### Calculated mean nearest-neighbour distance and density of states near the Fermi level of films that contain tantalum

For 9 films that contain tantalum I computed the mean nearest-neighbour distance and density of states near the Fermi level with r2SCAN in VASP. The table gives the results.

```
crystal	crystal structure	film	mean nearest-neighbour distance (Å)	DOS within 0.2 eV of the Fermi level (states/eV per atom)
TaAg(001)	P4/nmm	6.0 Å	2.829	1.782
TaMo2(100)	Fmmm	4.8 Å	2.525	1.362
TaW(110)	Cmme	9.2 Å	2.656	0.950
TaPt3(100)	Pmmn	4.6 Å	2.613	0.818
TaGe2(0001)	P6_222	4.5 Å	2.619	0.540
Ta3CN2(010)	Amm2	13.5 Å	2.054	0.344
HfTaC2(11-20)	R-3m	8.0 Å	2.166	0.252
TaAsO(010)	P2_1/c	8.4 Å	2.159	0.248
TaSiC2(11-20)	R3m	9.6 Å	1.905	0.227
```

As a tendency, I see a larger mean nearest-neighbour distance in the crystals whose density of states near the Fermi level is higher. One exception is TaMo2(100): its density of states near the Fermi level is higher than that of TaGe2(0001) (1.362 states/eV per atom against 0.540 states/eV per atom), yet its mean nearest-neighbour distance is smaller (2.525 Å against 2.619 Å). The highest density of states near the Fermi level I found is that of TaAg(001) (1.782 states/eV per atom). The lowest density of states near the Fermi level is that of TaSiC2(11-20) (0.227 states/eV per atom).